Mean nearest-neighbour distance and band gap in crystals of space group P4mm

The table lists the calculated mean nearest-neighbour distance and band gap of 12 crystals of space group P4mm, obtained with rSCAN in VASP.

| crystal | mean nearest-neighbour distance (Å) | band gap (eV) |
|---|---|---|
| Ba2TiSnO6 | 2.1393 | 2.997 |
| Sr2ZrTiO6 | 2.0910 | 2.954 |
| HfSnPb2O6 | 2.1300 | 2.853 |
| Ba2ZrTiO6 | 2.1441 | 2.811 |
| HfPbO3 | 2.1355 | 2.687 |
| LiNbO3 | 1.9381 | 2.237 |
| NaNbO3 | 2.0419 | 2.057 |
| ZrSnO3 | 2.0907 | 1.565 |
| CuPtIrRu | 2.6390 | 0.000 |
| TiSbO3 | 1.9656 | 0.000 |
| AlCuIrRu | 2.5273 | 0.000 |
| RuSbO3 | 2.0359 | 0.000 |

The table shows no clear relation between band gap and mean nearest-neighbour distance. Crystals that contain ruthenium, 3 in number, average a band gap of 0.000 eV, the others 2.240 eV.